Table of band gap, volume per atom and formation energy for crystals of space group I-42m

The table lists band gap, volume per atom and formation energy for 15 crystals of space group I-42m, calculated at the PBE level with Quantum ESPRESSO 7.5.

```
crystal,band gap (eV),volume per atom (Å³),formation energy (eV/atom)
ZrHf3O8,4.51,11.4,-3.452
BaSrHf2O6,3.98,14.5,-3.365
ZrHf2TiO8,3.41,11.2,-3.344
LaScAl2O6,3.09,10.4,-3.155
Cs3NbO8,2.87,20.0,-1.408
LaGa2BiO6,2.46,12.0,-2.013
SrCaTi2O6,2.18,11.8,-3.137
SrCaSn2O6,1.80,13.3,-2.173
ScTi2AgO6,1.55,11.0,-2.554
BaSn2PbO6,1.18,14.4,-1.725
ScTi2CuO6,0.77,10.7,-2.515
ScTi2AuO6,0.65,11.1,-2.387
AlIn2AsN4,0.00,14.4,0.036
CaRu2PbO6,0.00,12.2,-1.352
Cu2GeO4,0.00,12.2,-0.890
```

The formation energy tends to run against the band gap: a larger band gap usually comes with a lower formation energy. Compare Cs3NbO8 with ScTi2CuO6: the band gap is 2.87 eV against 0.77 eV, while the formation energy is −1.408 eV/atom against −2.515 eV/atom, so the formation energy of Cs3NbO8 is higher despite its larger band gap.

Another counterexample comes from LaGa2BiO6, whose band gap (2.46 eV) is larger than that of ScTi2AgO6 (1.55 eV). Its formation energy, however, is higher, at −2.013 eV/atom versus −2.554 eV/atom for ScTi2AgO6. The series ScTi2CuO6 0.77 eV, ScTi2AgO6 1.55 eV, ScTi2AuO6 0.65 eV replaces one element by the next in its group, but the band gap shows no steady direction. The mean band gap is 3.97 eV for the 3 crystals that contain hafnium and 1.38 eV for all others.

Measured band gaps are usually larger than those from PBE. Whether all of these crystals can be made is beyond what such calculations show. A few exist only as computed structures.